# Density of states near the Fermi level and volume per atom of crystals of three elements

This table gives density of states near the Fermi level and volume per atom for 7 crystals of three elements. The values are not measured. They were calculated with PBE, using GPAW 26.7.0. The column with the mean atomic mass was not calculated. It is obtained from the formula of each crystal.

```
crystal,structure,mean atomic mass (u),DOS within 0.2 eV of the Fermi level (states/eV per atom),volume per atom (Å³)
V6AlAs,Pm-3,51,1.486,13.66
MnFe3Co2,P4/mmm,57,0.823,11.50
WGeC2,P-4m2,70,0.484,13.09
Cu2SnBi,P-6m2,114,0.405,20.75
In2Cu3Sn2,C2/m,94,0.398,20.08
TaWSe8,P422,100,0.328,22.99
SiGe3Sn2,P3m1,81,0.064,27.21
```

Of all crystals in the table, V6AlAs has the highest density of states near the Fermi level and SiGe3Sn2 the lowest. When the crystals are compared by volume per atom, those with a larger volume per atom mostly have a lower density of states near the Fermi level. V6AlAs and MnFe3Co2 do not follow this tendency. V6AlAs has the larger volume per atom (13.66 Å³ against 11.50 Å³), but its density of states near the Fermi level is higher (1.486 states/eV per atom against 0.823 states/eV per atom). For the 3 crystals that contain tin, the mean density of states near the Fermi level is 0.289 states/eV per atom, compared with 0.780 states/eV per atom for the others.